# Computed maximum gap near the Fermi level, change in volume per atom and distance to the site's neighbours of point defects in crystals that contain oxygen

This table gives computed maximum gap near the Fermi level, change in volume per atom and distance to the site's neighbours for 14 point defects in crystals that contain oxygen. The calculations used PBEsol as implemented in the unnamed code.

| crystal | crystal structure | defect | max. gap near the Fermi level (eV) | change in volume (%) | mean distance to neighbours (Å) |
|---|---|---|---|---|---|
| MnNiHO3 | Cmc2_1 | Al-doped, cell of 24 atoms | 0.75 | -0.911 | 1.871 |
| ZnCdSn2O6 | R3 | In-doped, cell of 40 atoms | 1.15 | 0.205 | 2.180 |
| MgZnO2 | R-3m | N-doped, cell of 28 atoms | 2.13 | 0.466 | 2.109 |
| Ba2ZrTiO6 | Fm-3m | N-doped, cell of 40 atoms | 1.64 | 0.547 | 2.061 |
| Sc2O3 | C2/m | N-doped, cell of 30 atoms | 2.63 | 0.592 | 2.156 |
| TaNO | C2/m | Bi-doped, cell of 48 atoms | 1.31 | 1.406 | 2.194 |
| Ga4GeO8 | C2/m | S-doped, cell of 39 atoms | 2.11 | 1.468 | 2.290 |
| NiO | R-3m | Si-doped, cell of 64 atoms | 0.20 | 1.495 | 2.113 |
| LiLaTi2O6 | Pmm2 | Hf-doped, cell of 40 atoms | 2.22 | 2.150 | 2.043 |
| SiO2 | rutile | 6.25% Se | 3.81 | 2.808 | 1.959 |
| Y2O3 | P-3m1 | P-doped, cell of 45 atoms | 2.48 | 2.968 | 2.702 |
| LiO | P6_3/mmc | 2.78% As | 0.88 | 4.180 | 1.852 |
| Sr6HfO8 | Fm-3m | 6.25% Br | 3.34 | 5.048 | 2.759 |
| K6Si2O7 | P2_1/c | F-doped, cell of 30 atoms | 3.03 | 5.214 | 1.704 |

Among these crystals, the distance to the site's neighbours is largest for Sr6HfO8 with 6.25% Br (2.759 Å). It is smallest for F-doped K6Si2O7 (1.704 Å). The table gives no clear link between the distance to the site's neighbours and the maximum gap near the Fermi level. With distances to the site's neighbours of 2.180 Å and 2.156 Å, In-doped ZnCdSn2O6 and N-doped Sc2O3 are almost equal in distance to the site's neighbours. Their maximum gaps near the Fermi level, 1.15 eV and 2.63 eV, are well apart.